The substitution energy and distance to the site's neighbours of 15 point defects in crystals that contain sulfur are given below. These values come from calculations with r2SCAN+D3(BJ) in VASP 6.6.1.

| crystal | crystal structure | defect | substitution energy (eV) | mean distance to neighbours (Å) |
|---|---|---|---|---|
| Zn3In2S6 | P3m1 | Li-doped, cell of 33 atoms | -1.1 | 2.3731 |
| Mo2TeS3 | P3m1 | Re-doped, cell of 24 atoms | 1.9 | 2.3936 |
| ZrSnS4 | P3m1 | Ga-doped, cell of 24 atoms | 1.0 | 2.4937 |
| TiMoS4 | P-6m2 | Cl-doped, cell of 24 atoms | 0.6 | 2.4942 |
| PtSnSe2S2 | P3m1 | Al-doped, cell of 24 atoms | -0.9 | 2.5114 |
| W2TeSe2S | P3m1 | As-doped, cell of 24 atoms | 1.3 | 2.5252 |
| Mo2TeSe2S | P3m1 | As-doped, cell of 24 atoms | 1.4 | 2.5288 |
| W4SeS7 | P3m1 | Cl-doped, cell of 36 atoms | 1.6 | 2.5418 |
| MoSnS4 | P-6m2 | Sb-doped, cell of 24 atoms | 1.0 | 2.5837 |
| GaS | P6_3/mmc | Te-doped, cell of 32 atoms | 1.2 | 2.5859 |
| Ga2SeS | R3m | Cl-doped, cell of 32 atoms | 1.1 | 2.6407 |
| WSeS | P-3m1 | Br-doped, cell of 24 atoms | 1.5 | 2.6450 |
| WMoSe2S2 | P-6m2 | Te-doped, cell of 24 atoms | 1.0 | 2.6932 |
| ScAgP2S6 | P-31c | Ca-doped, cell of 40 atoms | 1.3 | 2.8017 |
| Hf2TeSeS2 | Pm | Y-doped, cell of 24 atoms | -0.4 | 2.8372 |

The substitution energy ranges from -1.1 eV for Li-doped Zn3In2S6 to 1.9 eV for Re-doped Mo2TeS3. So Re-doped Mo2TeS3 has the highest value, and Li-doped Zn3In2S6 has the lowest. Plotting the substitution energy against the distance to the site's neighbours would give a scattered picture. In this table the two show no clear connection. All defects here carry no charge. The energies refer to exchange of atoms with the pure elements.